# Crystals of space group Fm-3m that contain niobium compared by mean nearest-neighbour distance and formation energy

These 9 crystals of space group Fm-3m that contain niobium are listed with their mean nearest-neighbour distance and formation energy, which we calculated with r2SCAN in the unnamed code.

\begin{tabular}{lrr}
\hline
crystal & mean nearest-neighbour distance (Å) & formation energy (eV/atom) \\
\hline
Nb3Ru & 2.79 & -0.236 \\
Sr2LaNbO6 & 2.23 & -3.151 \\
Ta3Nb & 2.86 & 0.009 \\
Sr2ScNbO6 & 2.16 & -3.407 \\
NbMo3 & 2.76 & -0.093 \\
SrNb2PbO6 & 2.19 & -2.635 \\
Sr2NbInO6 & 2.17 & -2.862 \\
Ba2NbRuO6 & 2.18 & -2.691 \\
Nb6AlSnC2 & 2.34 & -0.225 \\
\hline
\end{tabular}

The mean nearest-neighbour distance spans from Sr2ScNbO6, at 2.16 Å, to Ta3Nb, at 2.86 Å. A larger mean nearest-neighbour distance usually comes with a higher formation energy here, with some exceptions. The trend fails for Sr2LaNbO6 and Ba2NbRuO6. Sr2LaNbO6 leads in mean nearest-neighbour distance, 2.23 Å to 2.18 Å, and yet its formation energy of -3.151 eV/atom is lower than the -2.691 eV/atom of Ba2NbRuO6.